**Calculation results for crystals of the CsCl type, volume per atom, Fermi velocity and degree of spin polarisation near the Fermi level**

VASP was used with r2SCAN to calculate the volume per atom, Fermi velocity and degree of spin polarisation near the Fermi level of 14 crystals of the CsCl type. The table gives the results. Mean atomic mass depends only on the formula. It is not a result of the calculations.

| crystal | volume per atom (Å³) | mean Fermi velocity (×10⁵ m/s) | degree of spin polarisation (%) | mean atomic mass (u) |
|---|---|---|---|---|
| CoPb | 17.8 | 6.030 | 6.5 | 133.07 |
| SmCd | 29.2 | 0.996 | 84.3 | 131.38 |
| VPt | 15.1 | 3.158 | 48.3 | 123.01 |
| RuMo | 15.0 | 4.905 | 28.6 | 98.51 |
| MnCd | 18.2 | 8.170 | 40.5 | 83.67 |
| TiIn | 19.3 | 2.960 | 43.4 | 81.34 |
| CoRu | 13.2 | 4.488 | 42.1 | 80.00 |
| MnRh | 13.8 | 4.005 | 67.5 | 78.92 |
| CoMo | 13.5 | 5.072 | 17.2 | 77.44 |
| NbCo | 14.6 | 5.377 | 28.2 | 75.92 |
| GaFe | 12.7 | 3.636 | 72.8 | 62.78 |
| AlFe | 11.6 | 3.195 | 81.6 | 41.41 |
| MnAl | 13.8 | 5.565 | 39.4 | 40.96 |
| BeCo | 8.5 | 3.739 | 63.5 | 33.97 |

Crystals with a higher degree of spin polarisation near the Fermi level mostly have a lower Fermi velocity. MnCd is an exception. Its degree of spin polarisation near the Fermi level is higher than that of CoMo, 40.5 % against 17.2 %. Yet its Fermi velocity is higher, 8.170 ×10⁵ m/s against 5.072 ×10⁵ m/s. The degree of spin polarisation near the Fermi level is highest for SmCd and lowest for CoPb. The values are 84.3 % and 6.5 %. 5 crystals in the table contain cobalt. Their mean degree of spin polarisation near the Fermi level is 31.5 %. The others average 56.3 %.